## A table of density and volume per atom for crystals that contain oxygen

Collected here are the density and volume per atom of 16 crystals that contain oxygen, as obtained from PBE calculations in VASP 6.6.1. The mean atomic mass in the table is not a result of the calculations but follows from the formula.

| crystal | mean atomic mass (u) | density (g/cm³) | volume per atom (Å³) |
|---|---|---|---|
| Ge2Te3O (P6/mmm) | 91 | 4.04 | 37.3 |
| Mg3Te2O (P-3m1) | 57 | 3.75 | 25.4 |
| Bi2Te2O3 (Cmm2) | 103 | 7.20 | 23.8 |
| MgHf2O (P4mm) | 99 | 7.49 | 22.0 |
| Mg2O (Cmmm) | 22 | 1.81 | 19.7 |
| LuHfO (P4/mmm) | 123 | 12.22 | 16.7 |
| HfSi3O2 (R-3m) | 49 | 5.22 | 15.6 |
| Ga2SnO3 (P-3m1) | 51 | 5.76 | 14.7 |
| PbO2 (Pbcn) | 80 | 9.21 | 14.4 |
| ScHf2O2 (P6_3/mmc) | 87 | 10.42 | 13.8 |
| MgZn5O6 (P3m1) | 37 | 5.01 | 12.3 |
| Zn3O4 (P6/mmm) | 37 | 5.29 | 11.7 |
| MgZr2O3 (C2/m) | 42 | 6.19 | 11.4 |
| ZnO5 (F-43m) | 24 | 4.47 | 9.0 |
| CuO3 (Cu3Au type) | 28 | 5.30 | 8.7 |
| SiO3 (I4/mmm) | 19 | 3.72 | 8.5 |

Of all the entries, LuHfO reaches the highest density and Mg2O the lowest density, at 12.22 g/cm³ and 1.81 g/cm³ respectively. Where the density is higher, the mean atomic mass is mostly higher too. For MgZr2O3 and Ge2Te3O the tendency does not hold. With 6.19 g/cm³, the density of MgZr2O3 is higher than the 4.04 g/cm³ of Ge2Te3O, yet its mean atomic mass, 42 u, is lower than 91 u. Density equals mean atomic mass over volume per atom. For Ge2Te3O, the volume per atom is 37.3 Å³, compared with 11.4 Å³ for MgZr2O3, and this outweighs the heavier atoms, so Ge2Te3O is less dense. In the comparison of CuO3 with Mg3Te2O, the tendency is broken once more. Here CuO3 has the higher density of the two, at 5.30 g/cm³ against 3.75 g/cm³, whereas its mean atomic mass of 28 u is lower than the 57 u of Mg3Te2O. Since density is mean atomic mass divided by volume per atom, heavier atoms can be offset by a larger volume. This is what happens for Mg3Te2O, whose volume per atom is 25.4 Å³ against 8.7 Å³ for CuO3, which makes Mg3Te2O the less dense crystal. Taken on their own, the 4 crystals that contain hafnium give a mean density of 8.84 g/cm³, against 5.15 g/cm³ for the rest.